## Computed work function, density of states near the Fermi level, surface energy and mean nearest-neighbour distance for a set of films that contain tantalum

The data set covers 6 films that contain tantalum. For each of them the work function, density of states near the Fermi level, surface energy and mean nearest-neighbour distance were calculated in the unnamed plane-wave code with r2SCAN, and the results are listed in the table.

| crystal | crystal structure | film | work function (eV) | DOS within 0.2 eV of the Fermi level (states/eV per atom) | surface energy (J/m²) | mean nearest-neighbour distance (Å) |
|---|---|---|---|---|---|---|
| TaNb(010) | Cmmm | 4.6 Å | 4.56 | 1.353 | 2.42 | 2.7048 |
| HfTa2Si6(001) | C222 | 6.6 Å | 4.11 | 0.747 | 2.49 | 2.5665 |
| Ta2Ni3(110) | P4/nmm | 6.6 Å | 4.68 | 0.613 | 2.41 | 2.4907 |
| TaW(010) | P2/m | 20.4 Å | 4.83 | 0.772 | 3.02 | 2.7314 |
| TaN(11-20) | WC type | 8.9 Å | 4.58 | 0.479 | 3.49 | 2.1512 |
| Ta8Au(001) | I4/mmm | 5.1 Å | 3.72 | 1.163 | 2.92 | 2.7152 |

Across the table, crystals with a larger mean nearest-neighbour distance tend to have a higher density of states near the Fermi level as well, although the trend is not strict. An example that runs the other way is TaW(010), whose mean nearest-neighbour distance of 2.7314 Å is larger than the 2.7048 Å of TaNb(010), while its density of states near the Fermi level, 0.772 states/eV per atom, is lower than the 1.353 states/eV per atom found for TaNb(010). The mean nearest-neighbour distance ranges from 2.1512 Å for TaN(11-20) up to 2.7314 Å for TaW(010). Although the mean nearest-neighbour distance of TaW(010) is close to that of Ta8Au(001), at 2.7314 Å compared with 2.7152 Å, the two crystals have clearly different densities of states near the Fermi level, 0.772 states/eV per atom for TaW(010) and 1.163 states/eV per atom for Ta8Au(001).